This page lists the electron–phonon coupling constant, lattice parameter c and density of states near the Fermi level of 12 crystals of the CdI2 type. I calculated all values with r2SCAN in the unnamed plane-wave code.

```
crystal,electron–phonon coupling λ,c (Å),DOS within 0.2 eV of the Fermi level (states/eV per atom)
RhRu2,0.63,6.57,1.00
CuPt2,0.29,6.61,0.92
IrRu2,0.64,6.60,0.90
Cu2Ir,0.33,6.29,0.68
Zr2C,0.26,5.45,0.61
Ag2O,0.48,4.88,0.58
TaW2,0.19,2.78,0.43
V2C,0.17,4.50,0.40
Nb2C,0.21,4.98,0.33
Al2Cu,0.26,6.20,0.25
Ta2C,0.20,4.94,0.22
CaSi2,0.20,4.93,0.16
```

Of all entries, RhRu2 has the highest density of states near the Fermi level, at 1.00 states/eV per atom, and CaSi2 has the lowest, at 0.16 states/eV per atom. Sorting by density of states near the Fermi level puts the crystals roughly, but not exactly, in order of rising electron–phonon coupling constant. TaW2 does not fit the trend. Compared with Al2Cu, its density of states near the Fermi level is higher (0.43 states/eV per atom against 0.25 states/eV per atom), while its electron–phonon coupling constant is smaller (0.19 against 0.26). V2C 0.40 states/eV per atom, Nb2C 0.33 states/eV per atom, Ta2C 0.22 states/eV per atom: replacing one element by heavier members of its group lowers the density of states near the Fermi level at every step.